I ran 7 films with (101) faces through CP2K at the PBEsol level. The table gives their surface energy, ionisation energy and minimum direct gap.

```
crystal	crystal structure	film	surface energy (J/m²)	ionisation energy (eV)	minimum direct gap (eV)
HfO2(101)	P4_2/nmc	11.7 Å	1.4	7.0	4.41
ZrSiO4(101)	I4_1/a	12.9 Å	1.7	6.0	3.55
NaGaTe2(101)	I4/mcm	13.0 Å	0.4	4.9	0.85
InTlTe2(101)	I4/mcm	10.9 Å	0.4	4.7	0.85
Bi2SeO2(101)	I4/mmm	11.1 Å	0.5	4.6	1.36
ScAlN2(101)	I4_1/amd	7.7 Å	1.9	3.4	1.61
Ca4SiGe(101)	P4/mmm	16.4 Å	0.5	2.8	0.65
```

HfO2(101) has the largest minimum direct gap, at 4.41 eV. Ca4SiGe(101) has the smallest, at 0.65 eV. There is a rough trend. A higher surface energy mostly comes with a larger minimum direct gap. ScAlN2(101) and HfO2(101) go against this. ScAlN2(101) has the higher surface energy of the two (1.9 J/m² against 1.4 J/m²), but its minimum direct gap is smaller: 1.61 eV against 4.41 eV. Group the crystals by whether they contain oxygen. The 3 that do have a mean minimum direct gap of 3.11 eV. The others come to 0.99 eV.